Calculations with PW91 in FLEUR MaX-R8.1 gave the densities of states near the Fermi level of 13 crystals with the rock-salt structure, which are collected in the table below. The structures used here had previously been relaxed with PBEsol. The mean atomic mass was determined from the chemical formula and not from the calculations.

```
crystal  mean atomic mass (u)  DOS within 0.2 eV of the Fermi level (states/eV per atom)
YP                      59.94                                                      0.109
YAs                     81.91                                                      0.113
ScP                     37.97                                                      0.128
ScAs                    59.94                                                      0.134
HfC                     95.25                                                      0.142
YSb                    105.33                                                      0.144
TiC                     29.94                                                      0.147
YBi                    148.94                                                      0.149
ZrC                     51.62                                                      0.151
ZnTe                    96.49                                                      0.487
GaAs                    72.32                                                      0.547
InAs                    94.87                                                      0.566
CoSi                    43.51                                                      0.706
```

The density of states near the Fermi level ranged from 0.109 states/eV per atom for YP to 0.706 states/eV per atom for CoSi. The mean atomic mass and the density of states near the Fermi level did not appear to be related in any clear way for these crystals. Averaged over the 4 crystals that contain yttrium, the density of states near the Fermi level was 0.129 states/eV per atom, and over the remaining ones 0.334 states/eV per atom. Although their mean atomic mass was almost identical, 95.25 u for HfC and 96.49 u for ZnTe, the two differed clearly in density of states near the Fermi level, with 0.142 states/eV per atom against 0.487 states/eV per atom. Along the series TiC 0.147 states/eV per atom, ZrC 0.151 states/eV per atom, HfC 0.142 states/eV per atom, steps down the group did not all move the density of states near the Fermi level in the same direction.